We ran PBEsol calculations in Quantum ESPRESSO for 10 sulfur-doped crystals, and the table shows the resulting maximum atomic spin moment and change in volume per atom.

| crystal | crystal structure | defect | max. spin moment of an atom (μB) | change in volume (%) |
|---|---|---|---|---|
| Al2GaF9 | Cmmm | S-doped, cell of 24 atoms | 0.49 | 5.065 |
| Cs2TiCl6 | Fm-3m | S-doped, cell of 36 atoms | 0.44 | 0.141 |
| RbF | rock salt | S-doped, cell of 32 atoms | 0.72 | 4.352 |
| SrF2 | fluorite | S-doped, cell of 24 atoms | 0.61 | 5.993 |
| SrBrF | P4/nmm | S-doped, cell of 24 atoms | 0.70 | -0.297 |
| NaCl | rock salt | S-doped, cell of 54 atoms | 0.64 | 0.291 |
| LiF | wurtzite | S-doped, cell of 36 atoms | 0.51 | 4.955 |
| SrCdF4 | R-3m | S-doped, cell of 24 atoms | 0.53 | 11.162 |
| LiCl | Immm | S-doped, +1.6% biaxial strain in the (110) plane, cell of 32 atoms | 0.52 | 1.168 |
| Si3N4 | P6_3/m | S-doped, cell of 42 atoms | 0.03 | 2.644 |

For these crystals, maximum atomic spin moment and change in volume per atom vary largely independently of each other.